## Crystals of space group I-4m2 that contain sulfur: effective electron mass, effective hole mass and formation energy

The table below gives the effective electron mass, effective hole mass and formation energy of 13 crystals of space group I-4m2 that contain sulfur, calculated with PBE in Quantum ESPRESSO.

<table>
<tr><th>crystal</th><th>electron mass (mₑ)</th><th>hole mass (mₑ)</th><th>formation energy (eV/atom)</th></tr>
<tr><td>Zn4HgS5</td><td>0.14</td><td>0.335</td><td>−0.68</td></tr>
<tr><td>Cd5Te2SeS2</td><td>0.06</td><td>0.162</td><td>−0.55</td></tr>
<tr><td>Zn5Te2S3</td><td>0.12</td><td>0.276</td><td>−0.62</td></tr>
<tr><td>Zn5Te2SeS2</td><td>0.10</td><td>0.250</td><td>−0.62</td></tr>
<tr><td>Mg5TeSe2S2</td><td>0.21</td><td>0.677</td><td>−1.23</td></tr>
<tr><td>Cd5TeSe2S2</td><td>0.06</td><td>0.170</td><td>−0.58</td></tr>
<tr><td>Mg5Te2S3</td><td>0.23</td><td>0.720</td><td>−1.17</td></tr>
<tr><td>Zn4CdS5</td><td>0.16</td><td>0.359</td><td>−0.77</td></tr>
<tr><td>Zn5Se3S2</td><td>0.12</td><td>0.274</td><td>−0.74</td></tr>
<tr><td>Zn5TeS4</td><td>0.14</td><td>0.471</td><td>−0.70</td></tr>
<tr><td>Zn3Te2S</td><td>0.10</td><td>0.212</td><td>−0.53</td></tr>
<tr><td>Cd4HgS5</td><td>0.08</td><td>0.222</td><td>−0.54</td></tr>
<tr><td>TiSnS4</td><td>0.58</td><td>1.162</td><td>−0.65</td></tr>
</table>

Crystals with a higher formation energy tend, on the whole, to have a smaller effective electron mass. An exception can be seen in Zn3Te2S, whose formation energy (−0.53 eV/atom) is higher than that of Cd5TeSe2S2 (−0.58 eV/atom), while its effective electron mass (0.10 mₑ) is larger than that of Cd5TeSe2S2 (0.06 mₑ). The formation energy is highest for Zn3Te2S and lowest for Mg5TeSe2S2, at −0.53 eV/atom and −1.23 eV/atom.